This table covers entropy at 298 K and volume per atom for 17 crystals of space group Pm-3m. The numbers come from calculations. They were run in UPET with PET-OMAD-S.

| crystal | entropy at 298 K (J/(K·mol of atoms)) | volume per atom (Å³) |
|---|---|---|
| CsK3Br4 | 53.27 | 38.8 |
| KNa3Br4 | 46.36 | 28.8 |
| Y4SbP3 | 31.98 | 23.8 |
| Mg3PbS4 | 32.86 | 20.0 |
| Mg8SiSn3 | 33.19 | 24.4 |
| Na4I3Br | 49.08 | 31.3 |
| Ba4TeS3 | 44.41 | 34.7 |
| TiNb3C4 | 17.27 | 10.8 |
| RbK3F4 | 36.34 | 19.7 |
| Zr3InN4 | 20.69 | 12.1 |
| ZrTi3C4 | 14.80 | 10.7 |
| CoNi3Si8 | 19.89 | 12.8 |
| CaPb3Te4 | 52.09 | 33.0 |
| Rb3KCl4 | 46.87 | 34.0 |
| Rb3KI4 | 59.11 | 47.3 |
| Zr3HfN4 | 19.89 | 11.7 |
| La4P3Te | 40.09 | 28.5 |

- Rb3KI4 has the largest volume per atom in the table, at 47.3 Å³. ZrTi3C4 has the smallest, at 10.7 Å³.
- Compare the entropy at 298 K with the volume per atom. Crystals with a higher entropy at 298 K mostly have a larger volume per atom too. This is a tendency, not a rule.
- Not every pair fits. Na4I3Br has the higher entropy at 298 K, 49.08 J/(K·mol of atoms) compared with 44.41 J/(K·mol of atoms) for Ba4TeS3. Its volume per atom, 31.3 Å³, is smaller than the 34.7 Å³ of Ba4TeS3.
- Averages help here. The 3 crystals that contain zirconium reach a mean volume per atom of 11.5 Å³. The rest give a mean of 27.7 Å³.